Using the unnamed code with rVV10, the lattice parameter a and density were calculated for 14 crystals of space group P3m1 that contain nitrogen, and the table below gives the values. The mean atomic mass follows from the chemical formula alone and is not a result of the calculations.

| crystal | a (Å) | density (g/cm³) | mean atomic mass (u) |
|---|---|---|---|
| AlBSbN | 3.19 | 4.5 | 43.39 |
| AlB5PN5 | 2.59 | 2.5 | 15.17 |
| GaInSbN | 3.31 | 6.3 | 80.08 |
| Al4In2Sb3N3 | 3.30 | 5.2 | 62.07 |
| Al4Ga2Sb3N3 | 3.18 | 4.9 | 54.56 |
| Al3Ga3Sb2N4 | 3.19 | 5.0 | 49.14 |
| In2B4Sb3N3 | 3.25 | 5.7 | 56.68 |
| AlB5Sb2N4 | 2.83 | 4.1 | 31.72 |
| Al5BAsN5 | 3.01 | 3.3 | 24.22 |
| Ga2IN | 3.32 | 5.2 | 70.09 |
| In2NCl | 3.63 | 4.8 | 69.77 |
| Sc4In2Sb3N3 | 3.50 | 5.1 | 68.06 |
| Ga3In3Sb2N4 | 3.31 | 6.3 | 71.10 |
| ScAl2InN4 | 3.34 | 4.3 | 33.72 |

At one end of the range lies In2NCl, with a lattice parameter a of 3.63 Å. At the other lies AlB5PN5, with 2.59 Å. In most cases, a crystal with a larger lattice parameter a also has a higher mean atomic mass. Compared with Al4In2Sb3N3, ScAl2InN4 has the larger lattice parameter a (3.34 Å against 3.30 Å). Even so, its mean atomic mass is lower: 33.72 u against 62.07 u. Al4In2Sb3N3 and ScAl2InN4 have nearly the same lattice parameter a, 3.30 Å and 3.34 Å, but clearly different mean atomic mass, 62.07 u and 33.72 u.

Whether all of these crystals can actually be made is not shown by calculations of this kind, and some of them exist only on paper.